All values in the table are calculated results: the change in volume per atom and distance to the site's neighbours of 20 point defects in crystals that contain tin, obtained with PBEsol in GPAW 26.7.0.

| crystal | crystal structure | defect | change in volume (%) | mean distance to neighbours (Å) |
|---|---|---|---|---|
| Si2Ge3Sn | P3m1 | V-doped, cell of 24 atoms | -2.193 | 2.41 |
| Nb3Sn | Pm-3n | 25% Zn | -1.975 | 2.84 |
| Sn2TeS | R-3m | Cu-doped, cell of 28 atoms | -1.843 | 2.74 |
| Cu2ZnSnSe4 | I-4 | Ge-doped, cell of 32 atoms | -1.346 | 2.44 |
| Ge2Sn3 | Cm | 25% Si | -1.225 | 2.90 |
| RbSn2AsBr2 | P-6m2 | Cl-doped, cell of 24 atoms | -0.946 | 3.21 |
| SiGe4Sn | P3m1 | In-doped, cell of 24 atoms | -0.531 | 2.57 |
| SiGe5Sn2 | P3m1 | In-doped, cell of 32 atoms | -0.238 | 2.57 |
| Ge3Sn | P3m1 | 12.5% In | -0.174 | 2.59 |
| TiFe2Sn | Heusler | Sb-doped, cell of 32 atoms | -0.060 | 2.56 |
| SnPb3Te4 | R3m | Bi-doped, cell of 32 atoms | 0.296 | 3.21 |
| MgCdSn2O6 | R3 | 25% In | 0.449 | 2.18 |
| GeSnTe2 | R3m | Sb-doped, cell of 32 atoms | 0.538 | 3.07 |
| Si2GeSnC2 | P3m1 | B-doped, cell of 24 atoms | 1.062 | 2.13 |
| Li2Sn5 | P4/mbm | 5% Bi | 1.104 | 3.09 |
| GeSnO4 | Cmmm | Sb-doped, cell of 24 atoms | 1.755 | 2.03 |
| HfSnSe2S2 | Cm | 25% Cl | 1.930 | 2.74 |
| SiSn | P-6m2 | 25% Pb | 2.206 | 2.70 |
| Zn2Sn3O8 | P6_3mc | P-doped, cell of 26 atoms | 2.601 | 2.52 |
| Si3Ge4Sn | Amm2 | 25% Sb, +2.4% biaxial strain in the (001) plane | 3.798 | 2.68 |

Although Sb-doped TiFe2Sn and P-doped Zn2Sn3O8 are very close in distance to the site's neighbours, at 2.56 Å and 2.52 Å, their changes in volume per atom of -0.060 % and 2.601 % are far apart. The distance to the site's neighbours and the change in volume per atom do not seem to be connected in any clear way here. We split the table into the 3 crystals that contain oxygen and the others. The mean distance to the site's neighbours is 2.24 Å for the first group and 2.73 Å for the second.